# Computed maximum zone-centre phonon frequency without LO shift, formation energy and minimum optical phonon frequency for crystals of space group Cm

For 12 crystals of space group Cm, we calculated the maximum zone-centre phonon frequency without LO shift, formation energy and minimum optical phonon frequency with PET-MAD-S 1.6, using UPET. The results are collected in the table below.

| crystal | max. phonon at Γ, no LO shift (cm⁻¹) | formation energy (eV/atom) | min. optical phonon at Γ (cm⁻¹) |
|---|---|---|---|
| Si2Ge5C3 | 1043.1 | 0.674 | -71.34 |
| Si4Ge4SnC | 702.7 | 0.202 | 74.58 |
| Ga2SnPbAs2P2 | 299.0 | -0.047 | 17.57 |
| Si4SnC5 | 857.4 | -0.063 | 157.47 |
| GeSnSb4Se8 | 216.0 | -0.210 | -115.45 |
| TaNb3Bi2As2 | 265.9 | -0.221 | 83.52 |
| Cu5TeS4 | 346.0 | -0.252 | 35.35 |
| GaIn2B3N6 | 1146.5 | -0.327 | 95.13 |
| Zn10TeSe8S | 289.3 | -0.848 | 49.87 |
| Ta4VCN4 | 744.7 | -1.197 | 148.17 |
| Mg4TeS3 | 345.4 | -1.485 | 61.04 |
| Al4As3F3 | 688.3 | -1.734 | -31.19 |

Comparing the minimum optical phonon frequency with the formation energy, no clear trend emerges across these crystals. Of the crystals listed, 3 contain silicon. Their formation energy averages 0.271 eV/atom, against -0.702 eV/atom for the remaining ones.

In the table of phonon frequencies, a negative value stands for an imaginary mode. Where such a value appears, the structure is not stable as given.